### Computed surface energy and work function of selected films with (110) faces

The surface energy and work function in this table were calculated for 17 films with (110) faces with LDA. The calculations were run in SIESTA.

```
crystal	crystal structure	film	surface energy (J/m²)	work function (eV)
AuPd(110)	P4/mmm	6.0 Å	2.026	5.755
Fe2PdPt(110)	Pmmm	8.7 Å	2.430	5.231
Pd(110)	fcc	8.2 Å	2.335	5.084
CdS(110)	rock salt	17.2 Å	0.933	5.079
NiCu(110)	P4/mmm	10.3 Å	2.870	4.955
FeNi(110)	P4/mmm	5.2 Å	3.373	4.642
Cu(110)	fcc	13.9 Å	2.484	4.571
MnGa(110)	P4/mmm	5.6 Å	2.042	4.529
TiRu(110)	CsCl type	8.6 Å	3.085	4.450
AuSn4(110)	Ccce	11.4 Å	0.739	4.254
Sn(110)	fcc	8.5 Å	0.541	4.134
MnZnS2(110)	P4/mmm	9.8 Å	0.637	4.117
Nb2WMo2(110)	C2/m	8.5 Å	3.395	4.094
TaC(110)	zinc blende	11.8 Å	2.728	4.080
In(110)	bcc	15.7 Å	0.521	3.998
Ti2Ag(110)	I4/mmm	8.1 Å	2.308	3.627
CaH2(110)	fluorite	17.1 Å	0.759	2.482
```

- Among these crystals, AuPd(110) has the largest work function, at 5.755 eV, and CaH2(110) the smallest, at 2.482 eV.
- The surface energy does not follow the work function in any clear way here.
- Among the 3 crystals that contain palladium, the work function averages 5.357 eV, while the others average 4.215 eV.